Below are 11 crystals of three elements. Their densities of states near the Fermi level come from calculations with LDA+SOC in GPAW. The crystal structures were relaxed with rev-vdW-DF2 before these calculations. The mean atomic mass is not a calculated result. It follows from the formula.

| crystal | structure | mean atomic mass (u) | DOS within 0.2 eV of the Fermi level (states/eV per atom) |
|---|---|---|---|
| TaReS4 | P-6m2 | 82.6 | 0.742 |
| TaMoS4 | P-6m2 | 67.5 | 0.377 |
| Ga2Ge2S5 | P-3m1 | 49.4 | 0.110 |
| AlCuSe2 | Amm2 | 62.1 | 0.200 |
| Ga2Ge2Se5 | P-3m1 | 75.5 | 0.203 |
| TaReSe4 | P-6m2 | 113.8 | 0.766 |
| ReWTe4 | P-6m2 | 146.7 | 0.472 |
| Ga2Ge2Te5 | P-3m1 | 102.5 | 0.405 |
| TaMoSe4 | P-6m2 | 98.8 | 0.402 |
| TaMoTe4 | P-6m2 | 131.2 | 0.497 |
| TaReTe4 | P-6m2 | 146.3 | 0.756 |

The density of states near the Fermi level and the mean atomic mass tend to rise together. A crystal with a higher density of states near the Fermi level usually has a higher mean atomic mass too. Compare TaReSe4 with ReWTe4. The density of states near the Fermi level is higher for TaReSe4 (0.766 states/eV per atom) than for ReWTe4 (0.472 states/eV per atom). But the mean atomic mass of TaReSe4 (113.8 u) is lower than that of ReWTe4 (146.7 u). In the table, the density of states near the Fermi level ranges from 0.110 states/eV per atom for Ga2Ge2S5 to 0.766 states/eV per atom for TaReSe4. So TaReSe4 has the highest density of states near the Fermi level and Ga2Ge2S5 the lowest density of states near the Fermi level.